Carbon-doped crystals: change in volume per atom and substitution energy

The table lists the change in volume per atom and substitution energy of 13 carbon-doped crystals, all calculated with PBE in VASP.

```
crystal   crystal structure                                                              defect  change in volume (%)  substitution energy (eV)
TaNbN2                P-6m2                                           C-doped, cell of 36 atoms                  0.17                     0.892
Hf3Ge3N8                 R3                                           C-doped, cell of 28 atoms                  1.18                     1.815
Mn2AlB2                Cmmm                                           C-doped, cell of 25 atoms                  0.20                     1.920
Sn3N4                P6_3/m                                           C-doped, cell of 28 atoms                  0.75                     2.392
Al3B2P5                Imm2                                           C-doped, cell of 30 atoms                 -3.89                     2.763
Al4AsP3               P-4m2  C-doped, +1.5% biaxial strain in the (001) plane, cell of 32 atoms                 -2.27                     2.797
AlIn5N6                P3m1                                           C-doped, cell of 36 atoms                  0.28                     2.891
Si3N4                 I-43d                                           C-doped, cell of 28 atoms                  1.21                     2.972
YScIn2N4               R-3m                                           C-doped, cell of 32 atoms                  0.69                     3.129
Ga5InN6                  Cm                                           C-doped, cell of 36 atoms                  0.53                     3.155
ZnSiN2                  R3m                                           C-doped, cell of 28 atoms                  0.46                     3.180
Sc3InN4                Fmmm                                           C-doped, cell of 32 atoms                  0.71                     3.497
SiO2                    R32                                           C-doped, cell of 27 atoms                 -7.18                     6.149
```

The change in volume per atom ranged from -7.18 % for C-doped SiO2 to 1.21 % for C-doped Si3N4. The change in volume per atom and the substitution energy appeared unrelated across the table. A mean change in volume per atom of 0.66 % was found for the 9 crystals that contain nitrogen, compared with -3.29 % for the remaining ones.